Each row is one of 12 gallium-doped crystals that contain sulfur. The columns give the change in volume per atom and distance to the site's neighbours. These are calculated values, obtained with MACE-MPA-0 in MACE.

| crystal | crystal structure | defect | change in volume (%) | mean distance to neighbours (Å) |
|---|---|---|---|---|
| Cd2HgS3 | P3m1 | Ga-doped, cell of 24 atoms | −2.1 | 2.35 |
| SiGeS4 | I-4 | Ga-doped, cell of 30 atoms | 1.0 | 2.30 |
| CdZnS2 | R3m | Ga-doped, cell of 32 atoms | 0.5 | 2.38 |
| MgCdS2 | P3m1 | Ga-doped, cell of 36 atoms | −1.6 | 2.34 |
| Cd3HgS4 | Amm2 | Ga-doped, cell of 32 atoms | −1.6 | 2.34 |
| In2Ni3S2 | R-3m | Ga-doped, cell of 28 atoms | −1.1 | 2.64 |
| Mn2SiS4 | Pnma | Ga-doped, cell of 28 atoms | 0.1 | 2.29 |
| MgZn3Hg2S6 | Cm | Ga-doped, cell of 24 atoms | 0.0 | 2.33 |
| ZnCd3Te2S2 | Cmm2 | Ga-doped, cell of 32 atoms | 0.1 | 2.54 |
| MgZnCd2S4 | P3m1 | Ga-doped, cell of 32 atoms | 0.3 | 2.39 |
| Cu2ZnSnS4 | I-42m | Ga-doped, cell of 32 atoms | 0.3 | 2.35 |
| Zn2Cd2HgS5 | R3m | Ga-doped, cell of 40 atoms | 0.6 | 2.38 |

In this table, the change in volume per atom says little about the distance to the site's neighbours. Ga-doped SiGeS4 has the largest change in volume per atom in the table, 1.0 %. Ga-doped Cd2HgS3 has the smallest change in volume per atom, −2.1 %. Of the crystals listed, 6 contain zinc. On average their change in volume per atom is 0.3 %. The other crystals average −0.9 %.